**Computed substitution energy and change in volume per atom for point defects in crystals that contain indium**

The table lists the substitution energy and change in volume per atom of 10 point defects in crystals that contain indium, all calculated with PBEsol in VASP.

| crystal | crystal structure | defect | substitution energy (eV) | change in volume (%) |
|---|---|---|---|---|
| Ga3InCd2O8 | R-3m | N-doped, cell of 28 atoms | 4.869 | 0.31 |
| InAg6Sn | P4/mmm | Ge-doped, cell of 32 atoms | 0.613 | −0.54 |
| AlInAsP | R3m | Hg-doped, cell of 28 atoms | 1.415 | −0.24 |
| GaInAs2 | P3m1 | Si-doped, cell of 36 atoms | 1.352 | −0.35 |
| InAgS2 | Fdd2 | Pb-doped, −1% biaxial strain in the (110) plane, cell of 32 atoms | 0.949 | 2.69 |
| Sc3In | Cu3Au type | Sn-doped, cell of 32 atoms | −0.664 | −0.20 |
| AlGaInSb3 | Pmm2 | Te-doped, cell of 24 atoms | 0.314 | 1.15 |
| CaIn2O4 | spinel | Ag-doped, cell of 28 atoms | 6.902 | −0.53 |
| Li2InNi | F-43m | Zn-doped, cell of 32 atoms | −0.350 | −0.32 |
| AlInO3 | R32 | Sn-doped, cell of 40 atoms | 1.329 | 0.85 |

Among these crystals, Ag-doped CaIn2O4 has the highest substitution energy, at 6.902 eV, while Sn-doped Sc3In has the lowest, at −0.664 eV. Between the substitution energy and the change in volume per atom, no clear relation can be seen in these results. Of the entries, 3 contain oxygen, and their mean substitution energy is 4.367 eV, compared with 0.518 eV for the remaining crystals. For the defects, which are neutral, the energies assume that atoms are exchanged with the pure elements.